## Ionisation energy, electron affinity and band gap of films with (10-10) faces

For 11 films with (10-10) faces we compute the ionisation energy, electron affinity and band gap with PBE+D3(BJ), using VASP 6.6.1, and collect the results in the table below. The crystal structures used here come from an earlier relaxation with PBEsol.

| crystal | crystal structure | film | ionisation energy (eV) | electron affinity (eV) | band gap (eV) |
|---|---|---|---|---|---|
| AlInO3(10-10) | P6_3/mmc | 8.5 Å | 5.72 | 4.29 | 1.43 |
| AlP(10-10) | wurtzite | 10.0 Å | 5.70 | 3.88 | 1.82 |
| AlN(10-10) | wurtzite | 10.8 Å | 5.65 | 2.96 | 2.68 |
| ZnSe(10-10) | wurtzite | 13.8 Å | 5.61 | 3.93 | 1.68 |
| Mg2ZnO3(10-10) | P-3m1 | 5.2 Å | 5.52 | 4.23 | 1.30 |
| CdPbS2(10-10) | R-3m | 4.6 Å | 5.16 | 3.73 | 1.43 |
| SiC(10-10) | P6_3mc | 5.3 Å, H-capped | 5.11 | 1.95 | 3.16 |
| ZnTe(10-10) | wurtzite | 14.8 Å | 5.10 | 3.47 | 1.62 |
| InAs(10-10) | wurtzite | 7.4 Å | 4.88 | 4.05 | 0.83 |
| GaAs(10-10) | wurtzite | 13.9 Å | 4.84 | 4.01 | 0.83 |
| CdTe(10-10) | P3_121 | 17.0 Å | 4.59 | 4.00 | 0.59 |

The electron affinity spans a range from 1.95 eV for SiC(10-10) to 4.29 eV for AlInO3(10-10). The table shows a general tendency for the band gap to drop as the electron affinity grows.

One exception concerns AlInO3(10-10) and CdTe(10-10): AlInO3(10-10) has the larger electron affinity, 4.29 eV compared with 4.00 eV, but its band gap, 1.43 eV, is larger than the 0.59 eV of CdTe(10-10). The electron affinity hardly separates ZnSe(10-10) from CdTe(10-10) (3.93 eV against 4.00 eV), but the band gap does: 1.68 eV for ZnSe(10-10), 0.59 eV for CdTe(10-10).